## Crystals that contain cobalt: mean nearest-neighbour distance and density

For 11 crystals that contain cobalt we have calculated the mean nearest-neighbour distance and density with PBEsol, using VASP 6.6.1, and the results are collected in the following table. Unlike the other columns, the mean atomic mass is not calculated but follows from the formula alone.

```
crystal	structure	mean nearest-neighbour distance (Å)	mean atomic mass (u)	density (g/cm³)
YCo2Ni2B	C222	2.22	55.83	7.84
CoP2	Pa-3	2.21	40.29	5.20
CoPdSi4	I4_1/amd	2.34	46.28	5.49
TiNbAl2Co2Pt2	Pmmm	2.61	87.85	10.56
MnFe3CoNi3	Pmm2	2.40	57.19	8.66
LiCo2Si	Heusler	2.34	38.22	6.44
Al2CoCu3	P4mm	2.46	50.59	7.06
CoNi5Ir2Si8	Pm	2.29	60.09	8.04
AlGa2Co3	P4/mmm	2.45	57.20	8.35
Co3Rh2	Fmmm	2.43	76.52	10.48
CoPdPtSi3	P4mm	2.52	74.11	9.62
```

The mean nearest-neighbour distance spans a range from 2.21 Å for CoP2 up to 2.61 Å for TiNbAl2Co2Pt2. As a broad tendency, the crystals with the higher density are also those with the larger mean nearest-neighbour distance, but the tendency admits exceptions. Compare MnFe3CoNi3 with Al2CoCu3. The density is 8.66 g/cm³ for MnFe3CoNi3 and 7.06 g/cm³ for Al2CoCu3, so that of MnFe3CoNi3 is higher. Even so, the mean nearest-neighbour distance of MnFe3CoNi3, 2.40 Å, is smaller than that of Al2CoCu3, 2.46 Å.